# Computed mean nearest-neighbour distance and density of states near the Fermi level in a set of crystals that contain hafnium

Listed here are 16 crystals that contain hafnium together with their mean nearest-neighbour distance and density of states near the Fermi level. The values were computed with LDA in VASP 6.6.1.

| crystal | structure | mean nearest-neighbour distance (Å) | DOS within 0.2 eV of the Fermi level (states/eV per atom) |
|---|---|---|---|
| Sr2LaHfO6 | Fm-3m | 2.2435 | 0.60 |
| HfTi3N4 | P-6m2 | 2.1213 | 0.32 |
| HfRu2MoN2 | P4mm | 2.0504 | 0.75 |
| HfNb2CN2 | I4/mmm | 2.1984 | 0.39 |
| HfNbCN | R3m | 2.2170 | 0.32 |
| Hf2W2N5 | C2/m | 2.0851 | 0.21 |
| HfSe | NiAs type | 2.6812 | 0.27 |
| HfCo2 | cubic Laves | 2.5041 | 1.26 |
| Hf2Ti4CN | P-3m1 | 2.3019 | 0.78 |
| Zr2HfMoSi4 | Pm | 2.5288 | 0.55 |
| HfTi2CrN4 | P2/m | 2.0874 | 0.43 |
| Hf3Ga2Cu4 | P-62m | 2.4853 | 0.49 |
| Hf2TiSi6 | C222 | 2.5928 | 0.39 |
| ZrHfV2Si4 | Pm | 2.4724 | 0.65 |
| ZrHfNi2Si4 | Pm | 2.4241 | 0.26 |
| ZrHf | WC type | 3.0964 | 0.92 |

No clear connection between the mean nearest-neighbour distance and the density of states near the Fermi level is apparent in these data. The mean nearest-neighbour distance of HfCo2 is 2.5041 Å and that of ZrHfV2Si4 is 2.4724 Å, almost equal. Their density of states near the Fermi level, however, differs clearly: 1.26 states/eV per atom against 0.65 states/eV per atom.